## Crystals that contain platinum: mean nearest-neighbour distance, shear modulus and transverse speed of sound

MACE 0.3.16 calculations with MACE-MPA-0 gave the mean nearest-neighbour distance, shear modulus and transverse speed of sound of the 9 crystals that contain platinum set out in the table.

| crystal | structure | mean nearest-neighbour distance (Å) | shear modulus (GPa) | transverse speed of sound (km/s) |
|---|---|---|---|---|
| Pt2NCl | P-4m2 | 2.15 | 18 | 1.238 |
| VPt4Ge | P-6m2 | 2.58 | 31 | 1.384 |
| Ti3PtSi4 | Amm2 | 2.55 | 49 | 2.734 |
| GaPt7 | Fm-3m | 2.80 | 61 | 1.776 |
| Fe4Pt | I4/mmm | 2.52 | 69 | 2.519 |
| Fe3Ni2Pt | C2/m | 2.54 | 73 | 2.612 |
| MnFeNiPt | P4/mmm | 2.57 | 90 | 2.807 |
| FeCoPt2 | Pmmm | 2.68 | 95 | 2.509 |
| Co2NiPt | Cmmm | 2.57 | 115 | 3.044 |

- On the whole, crystals with a higher transverse speed of sound also have a higher shear modulus. The tendency is not without exceptions.
- Ti3PtSi4 goes against this: its transverse speed of sound is higher than that of FeCoPt2 (2.734 km/s against 2.509 km/s), yet its shear modulus is lower (49 GPa against 95 GPa).
- The highest transverse speed of sound in the table belongs to Co2NiPt (3.044 km/s), and the lowest to Pt2NCl (1.238 km/s).
- Taking only the 3 crystals that contain nickel gives a mean transverse speed of sound of 2.821 km/s. The rest of the table gives 2.027 km/s.